For this report, 6 crystals of two elements were studied. Their band gap and cohesive energy, as calculated with r2SCAN+D4 in the unnamed code, are shown in the table. It should be said that the mean atomic mass is taken from the formula and not from the calculations.

| crystal | structure | mean atomic mass (u) | band gap (eV) | cohesive energy (eV/atom) |
|---|---|---|---|---|
| CsCl | CsCl type | 84 | 5.9 | 3.29 |
| Na2Te | antifluorite | 58 | 2.7 | 2.64 |
| TeO2 | P2_12_12_1 | 53 | 3.5 | 3.80 |
| CoAl | CsCl type | 43 | 0.0 | 4.84 |
| SrF2 | fluorite | 42 | 7.6 | 5.47 |
| SiF4 | I-43m | 21 | 8.9 | 5.06 |

The highest cohesive energy is found for SrF2 and the lowest for Na2Te, with values of 5.47 eV/atom and 2.64 eV/atom. On the whole, the mean atomic mass tends to be lower where the cohesive energy is higher. An exception is CsCl: its cohesive energy is higher than that of Na2Te (3.29 eV/atom against 2.64 eV/atom), yet its mean atomic mass is higher (84 u against 58 u).